What follows is a table of 10 crystals of space group P1 that contain oxygen. For each, the volume per atom, effective electron mass and band gap come from calculations with PBE, carried out in CP2K.

| crystal | volume per atom (Å³) | electron mass (mₑ) | band gap (eV) |
|---|---|---|---|
| CdSiGeSnO7 | 13.01 | 0.283 | 1.921 |
| Si3GeP4SeO | 20.78 | 0.352 | 0.907 |
| LuGaAg2O4 | 14.40 | 0.356 | 1.059 |
| Ge2SnS2O4 | 18.71 | 0.359 | 1.452 |
| CaAlGa3O7 | 13.86 | 0.379 | 2.704 |
| Ge2SnS5O | 24.36 | 0.426 | 1.360 |
| HfSiGe2N4O2 | 15.15 | 0.459 | 2.796 |
| SiGeSn2O8 | 19.75 | 0.603 | 2.557 |
| Si2AsP3O14 | 10.09 | 0.711 | 3.264 |
| ZrHf2SnO8 | 11.99 | 1.443 | 3.380 |

- Of all the crystals in the table, Ge2SnS5O has the largest volume per atom, at 24.36 Å³, and Si2AsP3O14 has the smallest, at 10.09 Å³.
- There is a general tendency in the table for a larger band gap to go along with a smaller volume per atom.
- One exception is HfSiGe2N4O2. Its band gap of 2.796 eV is larger than the 1.921 eV of CdSiGeSnO7, but its volume per atom, at 15.15 Å³, is larger than that of CdSiGeSnO7, at 13.01 Å³.
- The 6 crystals that contain germanium have a mean volume per atom of 18.63 Å³, while the rest average 12.59 Å³.